Calculated band gaps for crystals that contain selenium

For 13 crystals that contain selenium, I calculated the band gaps with HSE06 in VASP, and the results are in the table below. For the geometries, I used structures relaxed with r2SCAN. Unlike the other columns, the mean atomic mass is simply worked out from the formula.

| crystal | structure | band gap (eV) | mean atomic mass (u) |
|---|---|---|---|
| MgSc2Se4 | spinel | 2.0 | 61.4 |
| Zn4Se3S | P-6m2 | 1.7 | 66.3 |
| K5NaSe3 | P-62m | 2.0 | 50.6 |
| ZnHg3SeS3 | Pm | 0.9 | 105.3 |
| Sr2Cu2SeSF2 | P4mm | 2.7 | 56.4 |
| Mg2Zn2SeS3 | P3m1 | 3.0 | 44.3 |
| BeCu2SiSeS3 | Cm | 2.4 | 42.4 |
| Cd3Hg3Te5Se | P3m1 | 0.5 | 138.0 |
| SnPbTeSe | P4/nmm | 0.2 | 133.1 |
| Rb2ZnSeSO6 | R-3m | 5.5 | 40.3 |
| MoSe2 | rutile | 0.0 | 84.6 |
| CsYSe2 | R-3m | 2.7 | 94.9 |
| Cd4HgTe2Se3 | Cm | 1.0 | 114.2 |

In terms of band gap, the range runs from 0.0 eV for MoSe2 up to 5.5 eV for Rb2ZnSeSO6. There is a tendency for a higher mean atomic mass to come with a smaller band gap. CsYSe2 doesn't follow this. Its mean atomic mass is higher than that of MgSc2Se4 (94.9 u against 61.4 u), yet its band gap, 2.7 eV, is larger than the 2.0 eV of MgSc2Se4. The 3 crystals that contain tellurium have a mean band gap of 0.6 eV, and the others one of 2.3 eV.